Calculations with PET-OMat-S in UPET 0.3.1 give the Young's modulus and volume per atom of the 12 crystals that contain phosphorus listed here.

```
crystal        structure  Young's modulus (GPa)  volume per atom (Å³)
Al7Sb2As2P3           P1                     97                  24.0
Al2AsP            P4/mmm                    118                  17.5
Cr3Ru3P2              Pm                    219                  12.8
Al2Ga3In3P8           C2                    102                  22.8
GaB4PN4              R3m                    426                   8.1
Ga2TlP3            I-4m2                     90                  23.2
AlGa2In3As3P3       P31m                     81                  25.1
Al3In3As4P2           Cm                     85                  25.4
MnFeP2                Cc                    282                  11.7
Hf5PCN3               Cm                    311                  13.1
Sc3B5AsP7             Pm                     98                  15.7
Al2SbP               R3m                     80                  25.3
```

The largest volume per atom in the table belongs to Al3In3As4P2 (25.4 Å³), the smallest to GaB4PN4 (8.1 Å³). The volume per atom and the Young's modulus broadly move in opposite directions: where the volume per atom is larger, the Young's modulus is mostly lower. Al7Sb2As2P3 and Ga2TlP3 go against this tendency. The volume per atom of Al7Sb2As2P3 is larger (24.0 Å³ against 23.2 Å³), while its Young's modulus is higher: 97 GPa against 90 GPa.